## Table: shear modulus and Grüneisen parameter of crystals that contain sulfur

The table lists the shear modulus and Grüneisen parameter of 14 crystals that contain sulfur, calculated with PET-OMAD-S in UPET.

| crystal | shear modulus (GPa) | Grüneisen parameter at 300 K |
|---|---|---|
| NaLiS (half-Heusler) | 12 | 2.0 |
| CaMg3S4 (Pm-3m) | 49 | 1.8 |
| KCu4S3 (P4/mmm) | 17 | 1.8 |
| PdSbS (P2_13) | 37 | 1.5 |
| K2Li2TeS (Imma) | 14 | 1.4 |
| YTlTeS (C2/m) | 23 | 1.3 |
| RuAsS (P2_1/c) | 101 | 1.3 |
| K8SeS3 (Pm-3m) | 10 | 1.3 |
| ZrSO (P2_13) | 52 | 1.0 |
| Cu2HgSiS4 (I-42m) | 28 | 0.9 |
| Zn2BeS3 (P3m1) | 39 | 0.8 |
| Zn4S3O (P-43m) | 34 | 0.8 |
| LiGaS2 (I-42d) | 22 | 0.7 |
| MgHgS2 (P-4m2) | 16 | 0.3 |

The data give no clear connection between shear modulus and Grüneisen parameter. The 3 crystals that contain potassium have a mean shear modulus of 14 GPa, against 38 GPa for the others.